## Density and volume per atom of crystals that contain magnesium

Calculations with PBE in VASP gave the density and volume per atom of 13 crystals that contain magnesium, which are listed in the table. Unlike the other columns, the mean atomic mass came directly from the formula of each crystal.

```
crystal             density (g/cm³)  mean atomic mass (u)  volume per atom (Å³)
Mg2O (P-4m2)                  2.186                  21.5                  16.4
MgBe2I6 (P1)                  3.614                  89.3                  41.0
YMg2CdSe (I4/mcm)             3.125                  65.8                  35.0
NaMg2Si2 (P6/mmm)             1.649                  25.6                  25.7
Mg3PtCl (Pm-3m)               4.928                  60.7                  20.4
MgCd3Se4 (Cmm2)               4.824                  84.7                  29.1
MgSnO2 (R-3m)                 5.650                  43.8                  12.9
MgCd2Te3 (P6/mmm)             5.467                 105.3                  32.0
CsMg3 (Cu3Au type)            2.237                  51.5                  38.2
Mg7Se (I4/mmm)                2.274                  31.1                  22.7
MgCd2Te3 (I-4m2)              4.908                 105.3                  35.6
Mg3B (I4/mmm)                 2.060                  20.9                  16.9
LiMg2Sn2 (C2/m)               3.889                  58.6                  25.0
```

Where the mean atomic mass was higher, the volume per atom was mostly larger too. MgCd3Se4 and CsMg3 did not fit this. The mean atomic mass of MgCd3Se4 was higher (84.7 u against 51.5 u), but its volume per atom, 29.1 Å³, was smaller than the 38.2 Å³ of CsMg3. MgBe2I6 came out with the largest volume per atom (41.0 Å³), while MgSnO2 had the smallest (12.9 Å³).